# Crystals that contain tungsten: densities of states near the Fermi level

Below are 15 crystals that contain tungsten with their densities of states near the Fermi level. The values come from calculations with optB88-vdW, run in SIESTA. The geometries used here were relaxed with another method, PBE+D3(BJ). The calculations do not give the mean atomic mass. The formula does.

| crystal | mean atomic mass (u) | DOS within 0.2 eV of the Fermi level (states/eV per atom) |
|---|---|---|
| PtWTe2Se2 (P3m1) | 132.01 | 0.48 |
| ReWTe2Se2 (P3m1) | 130.53 | 0.54 |
| TaWTe2Se2 (P3m1) | 129.66 | 0.52 |
| NbWTe2Se2 (P3m1) | 114.98 | 0.56 |
| ReWSe4 (P-6m2) | 114.32 | 0.61 |
| TaWSe4 (P-6m2) | 113.45 | 0.44 |
| NbWSe4 (Cm) | 98.77 | 0.52 |
| TaWSe2S2 (P3m1) | 97.81 | 0.43 |
| TaWSe2S2 (P-6m2) | 97.81 | 0.45 |
| TaWSeS3 (P3m1) | 89.99 | 0.41 |
| NbWSe2S2 (P3m1) | 83.13 | 0.48 |
| VWSe2S2 (P-6m2) | 76.14 | 0.40 |
| NbWSeS3 (P3m1) | 75.32 | 0.46 |
| VWSeS3 (P3m1) | 68.32 | 0.39 |
| VWS4 (P-6m2) | 60.50 | 0.38 |

The largest value of the density of states near the Fermi level is 0.61 states/eV per atom, for ReWSe4. The smallest is 0.38 states/eV per atom, for VWS4. Crystals with a higher mean atomic mass mostly have a higher density of states near the Fermi level. PtWTe2Se2 is an exception. Its mean atomic mass is higher than that of ReWSe4 (132.01 u against 114.32 u). But its density of states near the Fermi level is lower: 0.48 states/eV per atom against 0.61 states/eV per atom. Compare also TaWSe4 with NbWSe2S2. TaWSe4 has the higher mean atomic mass of the two (113.45 u and 83.13 u). Even so, the density of states near the Fermi level of TaWSe4 is lower: 0.44 states/eV per atom, against 0.48 states/eV per atom for NbWSe2S2.

Not every crystal in this list may be possible to make. The calculations do not decide this. Some exist only on paper.